The density and mean nearest-neighbour distance of crystals of four elements

Here the calculated density and mean nearest-neighbour distance are shown for 12 crystals of four elements. The values come from PBEsol calculations carried out in the unnamed plane-wave code. Unlike the other columns, the mean atomic mass needs no calculation, since it is fixed by the formula alone.

| crystal | structure | density (g/cm³) | mean nearest-neighbour distance (Å) | mean atomic mass (u) |
|---|---|---|---|---|
| CuH4Cl2O2 | C2/m | 2.494 | 1.34 | 18.9 |
| Zn2PHO5 | P-1 | 4.156 | 1.52 | 27.0 |
| MnCoCS | Pmn2_1 | 6.199 | 1.98 | 39.5 |
| Si6GeSnC4 | P1 | 4.176 | 2.00 | 34.0 |
| Gd2TiCoO6 | Fm-3m | 7.955 | 2.04 | 51.7 |
| ScAlGa6N8 | C2/m | 6.566 | 2.06 | 37.6 |
| GaPb2SbO6 | P4/mmm | 9.318 | 2.11 | 70.2 |
| Mg2Zn3SeS4 | I-4m2 | 3.557 | 2.38 | 45.2 |
| MnFe2Co2Ni7 | P2/m | 9.051 | 2.44 | 57.9 |
| V4Fe4BiSb3 | P-43m | 8.726 | 2.48 | 83.5 |
| La2NiSiSe6 | P4/mmm | 6.372 | 2.55 | 83.8 |
| GeSb2Te2S2 | Imm2 | 5.524 | 2.60 | 90.8 |

In this table, a larger mean nearest-neighbour distance mostly goes along with a higher mean atomic mass. MnCoCS and Si6GeSnC4 are one counterexample. The mean nearest-neighbour distance of Si6GeSnC4 (2.00 Å) is larger than that of MnCoCS (1.98 Å), but the mean atomic mass of Si6GeSnC4 (34.0 u) is lower than that of MnCoCS (39.5 u). The two ends of the mean nearest-neighbour distance column are GeSb2Te2S2, whose value of 2.60 Å is the largest, and CuH4Cl2O2, whose value of 1.34 Å is the smallest.